Ionisation energy, electron affinity and band gap of selected films with (010) faces

The table lists the ionisation energy, electron affinity and band gap of 17 films with (010) faces, calculated at the r2SCAN level with GPAW. Prior to these calculations, all structures had been relaxed using PBEsol.

| crystal | crystal structure | film | ionisation energy (eV) | electron affinity (eV) | band gap (eV) |
|---|---|---|---|---|---|
| CaAgSb(010) | Pnma | 9.1 Å | 3.77 | 3.1 | 0.633 |
| Si5Ge(010) | Imm2 | 11.6 Å, H-capped | 4.71 | 3.6 | 1.159 |
| Si3Ge(010) | Imm2 | 6.4 Å, H-capped | 4.80 | 3.5 | 1.325 |
| Ru2Te3S(010) | – | 13 Å, S at the surface | 4.94 | 4.8 | 0.175 |
| Cu2SnS3(010) | Cc | 11.4 Å | 5.07 | 4.8 | 0.266 |
| CuAsS(010) | Pnma | 5.6 Å | 5.07 | 4.0 | 1.066 |
| AlGa2As3(010) | Imm2 | 18.1 Å | 5.38 | 4.2 | 1.181 |
| Al2GaAs3(010) | Imm2 | 18.1 Å | 5.45 | 4.2 | 1.258 |
| Cd5HgTe3Se3(010) | Cm | 6.7 Å | 5.53 | 3.9 | 1.613 |
| AlGa2AsP2(010) | Imm2 | 7.8 Å | 5.60 | 4.2 | 1.413 |
| Ga4InAs2P3(010) | Cm | 4.0 Å | 5.63 | 3.6 | 2.006 |
| AlGa2As2P(010) | Imm2 | 5.9 Å | 5.66 | 5.1 | 0.600 |
| Al2GaP3(010) | Imm2 | 11.6 Å | 5.83 | 4.3 | 1.548 |
| Al2Ga3AsP4(010) | Cm | 3.9 Å | 5.93 | 3.7 | 2.233 |
| RbInBr4(010) | P2_1/c | 10.8 Å | 7.08 | 4.2 | 2.857 |
| GeSnO4(010) | Cmmm | 6.6 Å | 8.06 | 6.2 | 1.843 |
| ZnCdF4(010) | Cmmm | 14.0 Å | 8.39 | 5.1 | 3.296 |

Among the crystals considered, ZnCdF4(010) has the highest ionisation energy (8.39 eV), while CaAgSb(010) has the lowest (3.77 eV). The band gap generally follows the ionisation energy, being larger in crystals whose ionisation energy is higher. This tendency is not without exceptions. Although AlGa2As2P(010) has the higher ionisation energy (5.66 eV against 4.80 eV for Si3Ge(010)), its band gap of 0.600 eV is smaller than that of Si3Ge(010), 1.325 eV. Similarly, Cu2SnS3(010) and Si5Ge(010) depart from the trend: although the ionisation energy of Cu2SnS3(010) is higher (5.07 eV compared with 4.71 eV), its band gap is smaller (0.266 eV versus 1.159 eV). Ga4InAs2P3(010) and AlGa2As2P(010) are almost identical in ionisation energy, with 5.63 eV and 5.66 eV, but differ markedly in band gap: 2.006 eV against 0.600 eV.